This table gives calculated values of the lattice parameter c and elastic constant C11 for 8 crystals of space group R3m that contain selenium. The calculations used PBE+D3(BJ) as implemented in GPAW.

| crystal | c (Å) | C11 (GPa) |
|---|---|---|
| Ga2TeSe | 24.30 | 81 |
| GaInSe2 | 24.34 | 77 |
| Al2TeSe | 24.93 | 81 |
| InSbSe3 | 27.61 | 84 |
| BiSbSe3 | 28.20 | 90 |
| BiSbTeSe2 | 28.72 | 84 |
| BiAsTe2Se | 28.83 | 93 |
| BiSbTe2Se | 29.27 | 83 |

The elastic constant C11 ranges from 77 GPa for GaInSe2 to 93 GPa for BiAsTe2Se. Crystals with a larger lattice parameter c tend to have a higher elastic constant C11 as well. The trend does not hold everywhere. Compared with BiSbSe3, BiSbTe2Se has a larger lattice parameter c (29.27 Å against 28.20 Å), but its elastic constant C11 is lower (83 GPa against 90 GPa).